Below, 18 films with (001) faces are compared by their surface energy and mean nearest-neighbour distance, each calculated with CHGNet 0.3.0 as implemented in the chgnet package.

```json
[
  {"crystal": "PbS(001)", "crystal structure": "rock salt", "film": "18.1 Å", "surface energy (J/m²)": 0.097, "mean nearest-neighbour distance (Å)": 2.90},
  {"crystal": "Cu(001)", "crystal structure": "fcc", "film": "10.9 Å", "surface energy (J/m²)": 1.018, "mean nearest-neighbour distance (Å)": 2.54},
  {"crystal": "CoSi(001)", "crystal structure": "P2_13", "film": "8.9 Å", "surface energy (J/m²)": 0.936, "mean nearest-neighbour distance (Å)": 2.29},
  {"crystal": "Si(001)", "crystal structure": "I4_1/amd", "film": "4.6 Å", "surface energy (J/m²)": 0.510, "mean nearest-neighbour distance (Å)": 2.43},
  {"crystal": "HfSi(001)", "crystal structure": "Pnma", "film": "7.8 Å", "surface energy (J/m²)": 1.403, "mean nearest-neighbour distance (Å)": 2.55},
  {"crystal": "InN(001)", "crystal structure": "rock salt", "film": "4.6 Å", "surface energy (J/m²)": 0.297, "mean nearest-neighbour distance (Å)": 2.23},
  {"crystal": "Ti(001)", "crystal structure": "fcc", "film": "10.3 Å", "surface energy (J/m²)": 0.819, "mean nearest-neighbour distance (Å)": 2.81},
  {"crystal": "NiSi(001)", "crystal structure": "P2_13", "film": "6.8 Å", "surface energy (J/m²)": 0.632, "mean nearest-neighbour distance (Å)": 2.30},
  {"crystal": "SiO2(001)", "crystal structure": "rutile", "film": "4.0 Å", "surface energy (J/m²)": 2.413, "mean nearest-neighbour distance (Å)": 1.67},
  {"crystal": "FeB(001)", "crystal structure": "Pnma", "film": "8.0 Å", "surface energy (J/m²)": 1.661, "mean nearest-neighbour distance (Å)": 1.92},
  {"crystal": "WSi2(001)", "crystal structure": "I4/mmm", "film": "7.9 Å", "surface energy (J/m²)": 0.606, "mean nearest-neighbour distance (Å)": 2.57},
  {"crystal": "CoNiAs2(001)", "crystal structure": "Pnnm", "film": "5.4 Å", "surface energy (J/m²)": 0.887, "mean nearest-neighbour distance (Å)": 2.34},
  {"crystal": "RuO2(001)", "crystal structure": "rutile", "film": "6.2 Å", "surface energy (J/m²)": 1.122, "mean nearest-neighbour distance (Å)": 1.87},
  {"crystal": "Ni(001)", "crystal structure": "fcc", "film": "5.2 Å", "surface energy (J/m²)": 2.023, "mean nearest-neighbour distance (Å)": 2.44},
  {"crystal": "PbF2(001)", "crystal structure": "Pnma", "film": "7.8 Å", "surface energy (J/m²)": 0.156, "mean nearest-neighbour distance (Å)": 2.38},
  {"crystal": "Rh(001)", "crystal structure": "fcc", "film": "17.0 Å", "surface energy (J/m²)": 1.776, "mean nearest-neighbour distance (Å)": 2.69},
  {"crystal": "GaP(001)", "crystal structure": "rock salt", "film": "10.2 Å", "surface energy (J/m²)": 0.007, "mean nearest-neighbour distance (Å)": 2.47},
  {"crystal": "ZrPt(001)", "crystal structure": "Cmcm", "film": "10.7 Å", "surface energy (J/m²)": 1.050, "mean nearest-neighbour distance (Å)": 2.74}
]
```

We find no consistent pattern linking the mean nearest-neighbour distance to the surface energy in this table. Si(001) and Ni(001) have nearly the same mean nearest-neighbour distance (2.43 Å and 2.44 Å), yet their surface energy values differ clearly, at 0.510 J/m² and 2.023 J/m². The largest mean nearest-neighbour distance in the table belongs to PbS(001) (2.90 Å), and the smallest to SiO2(001) (1.67 Å).